# A table of crystals of three elements with their formation energy, density and volume per atom

For 8 crystals of three elements, the formation energy, density and volume per atom given below were calculated with PBEsol using VASP.

| crystal | structure | formation energy (eV/atom) | density (g/cm³) | volume per atom (Å³) |
|---|---|---|---|---|
| PtIrSi2 | Pm | -0.7925 | 12.7 | 14.504 |
| AgPd2Sn | Pmm2 | -0.3549 | 11.2 | 16.347 |
| CoNiCu | C2 | 0.0923 | 9.4 | 10.691 |
| Cd3SO2 | P-3m1 | -0.8227 | 7.3 | 15.113 |
| Zr3PtSi4 | Pm | -0.7768 | 7.1 | 16.910 |
| VCrB2 | Amm2 | -0.7426 | 6.1 | 8.486 |
| BaAgF3 | cubic perovskite | -2.3441 | 5.6 | 17.978 |
| Rb2CdCl4 | I4/mmm | -1.6398 | 3.3 | 30.853 |

Rb2CdCl4 has the largest volume per atom in the table, 30.853 Å³, and VCrB2 the smallest, 8.486 Å³. Crystals with a higher formation energy mostly have a smaller volume per atom.

AgPd2Sn and PtIrSi2 go against this tendency: AgPd2Sn has the higher formation energy (-0.3549 eV/atom against -0.7925 eV/atom), yet its volume per atom, 16.347 Å³, is larger than that of PtIrSi2, 14.504 Å³. A second case of this kind involves Zr3PtSi4 and Cd3SO2. Here Zr3PtSi4 has the higher formation energy (-0.7768 eV/atom versus -0.8227 eV/atom), and still the volume per atom of Zr3PtSi4, 16.910 Å³, is larger than that of Cd3SO2, 15.113 Å³.